For 12 crystals of space group P6_3/mmc we calculated the minimum direct gap, mean nearest-neighbour distance, formation energy and density with PBE in Quantum ESPRESSO, and the table collects those values.

| crystal | minimum direct gap (eV) | mean nearest-neighbour distance (Å) | formation energy (eV/atom) | density (g/cm³) |
|---|---|---|---|---|
| LuN | 1.2 | 2.246 | -1.805 | 10.11 |
| AlAuSe2 | 1.1 | 2.470 | -0.523 | 6.70 |
| Ba3BiN | 0.7 | 2.937 | -0.823 | 6.02 |
| NaBiO2 | 1.8 | 2.221 | -1.102 | 5.63 |
| NaNbO2 | 1.6 | 2.210 | -2.229 | 5.47 |
| YN | 1.0 | 2.325 | -1.644 | 4.95 |
| SrGa2P2 | 0.3 | 2.590 | -0.677 | 4.19 |
| NaLiSe2 | 0.2 | 2.670 | -0.842 | 3.33 |
| NaBeAs | 1.3 | 2.529 | -0.395 | 3.09 |
| MgO | 3.3 | 2.034 | -2.639 | 2.94 |
| KLiO | 2.6 | 2.288 | -1.347 | 2.41 |
| NaLiS2 | 0.9 | 2.451 | -0.893 | 1.96 |

The mean nearest-neighbour distance spans from 2.034 Å for MgO up to 2.937 Å for Ba3BiN. A crystal with a larger mean nearest-neighbour distance here usually has a smaller minimum direct gap, though it isn't a strict rule.

If you compare NaBeAs with YN, it goes against the trend. NaBeAs has the larger mean nearest-neighbour distance (2.529 Å against 2.325 Å), and still its minimum direct gap (1.3 eV) is larger than that of YN (1.0 eV). There is another exception in KLiO and NaNbO2. Of the two, KLiO has the larger mean nearest-neighbour distance, 2.288 Å against 2.210 Å, yet its minimum direct gap is larger than that of NaNbO2: 2.6 eV compared with 1.6 eV.